Using GPAW 26.7.0 with HSE06@PBE, we calculated the band gaps of 7 crystals that contain sulfur. The results are tabulated here. The structures used here come from relaxations with r2SCAN+D3(BJ). The formula alone determines the mean atomic mass listed in the table.

```
crystal       structure  band gap (eV)  mean atomic mass (u)
PtSnS4             C2/m            1.6                  73.7
W4TeSe3S4            Pm            1.2                 102.3
Sb4Se3S3           P2/m            0.5                  82.0
Mo4Se3S5             Cm            1.3                  65.1
AlGa4InSe3S3         Cm            1.9                  62.8
SiGeS4             Pccm            3.3                  38.2
SF6               Im-3m            9.0                  20.9
```

Where the band gap is larger, the mean atomic mass is usually lower. Compared with Mo4Se3S5, PtSnS4 has a larger band gap (1.6 eV versus 1.3 eV) and yet a higher mean atomic mass (73.7 u versus 65.1 u). Band gaps range from 0.5 eV for Sb4Se3S3 to 9.0 eV for SF6.